## Computed density, band gap and volume per atom of selected crystals of three elements

The table below gives the density, band gap and volume per atom of 8 crystals of three elements, calculated with MS2 in VASP.

```
crystal          structure  density (g/cm³)  band gap (eV)  volume per atom (Å³)
AlBP2                  R3m              2.6            1.0                15.880
ScAlN2               P-4m2              3.3            2.3                12.431
ScIn3N4                 Pc              6.0            0.8                15.381
AgBiTe2               R-3m              8.4            0.0                28.132
SnPbO3    cubic perovskite              9.3            2.0                13.400
CuAu5Sn6             P-3m1             11.4            0.0                21.430
Ta2AlC            P6_3/mmc             11.8            0.0                14.134
TiTa3C4              Pm-3m             12.3            0.0                10.796
```

Crystals with a larger band gap tend to have a lower density. Compare SnPbO3 with ScIn3N4: the band gap is 2.0 eV for SnPbO3 and 0.8 eV for ScIn3N4, so SnPbO3 has the larger band gap. Its density, however, is higher, 9.3 g/cm³ against 6.0 g/cm³.